Here are the calculated band gaps of 14 crystals of space group R-3c. Method: G0W0@PBEsol, run in VASP 6.6.1. Geometries were taken from an earlier relaxation with PBEsol. Mean atomic masses come from the formulas, not from the calculations.

\begin{tabular}{lrr}
\hline
crystal & mean atomic mass (u) & band gap (eV) \\
\hline
AlF3 & 21.0 & 12.5 \\
Al2O3 & 20.4 & 8.8 \\
AlBO3 & 17.2 & 8.6 \\
InF3 & 43.0 & 7.4 \\
ScBO3 & 20.8 & 7.1 \\
Sc2O3 & 27.6 & 6.4 \\
ZnCO3 & 25.1 & 6.2 \\
ZnSiO3 & 28.3 & 4.6 \\
AlH3 & 7.5 & 4.4 \\
AlInO3 & 38.0 & 3.7 \\
Al2S3 & 30.0 & 3.5 \\
IrF3 & 62.3 & 2.5 \\
In2O3 & 55.5 & 2.3 \\
In2S3 & 65.2 & 1.1 \\
\hline
\end{tabular}

Where the mean atomic mass is higher, the band gap is usually smaller. The trend fails for InF3 and AlH3. InF3 has the higher mean atomic mass of the two, 43.0 u against 7.5 u. Still, its band gap is larger, at 7.4 eV against 4.4 eV.